For 9 crystals of space group Pmn2_1 that contain tellurium we calculated the formation energies with PBE+D3(BJ) in VASP. The values are set out in the following table. The mean atomic mass column comes from the formula alone and involves no calculation.

```
crystal	mean atomic mass (u)	formation energy (eV/atom)
WMoTeS3	83.93	-0.75
V2TeSe3	77.73	-0.58
ZrMoTe4	116.26	-0.45
HfMoTe4	130.81	-0.41
TaRhTe4	132.38	-0.40
TiMoTe4	109.04	-0.40
MoTeSe	100.84	-0.39
TaIrTe4	147.26	-0.34
BiSbTe4	140.19	-0.05
```

There is a general tendency for the formation energy to be higher where the mean atomic mass is higher. Compare HfMoTe4 with MoTeSe: mean atomic mass 130.81 u against 100.84 u, formation energy -0.41 eV/atom against -0.39 eV/atom. Here the higher mean atomic mass comes with a lower formation energy, contrary to the tendency. Down one group of the periodic table, the formation energy does not follow a single trend: TiMoTe4 -0.40 eV/atom, ZrMoTe4 -0.45 eV/atom, HfMoTe4 -0.41 eV/atom.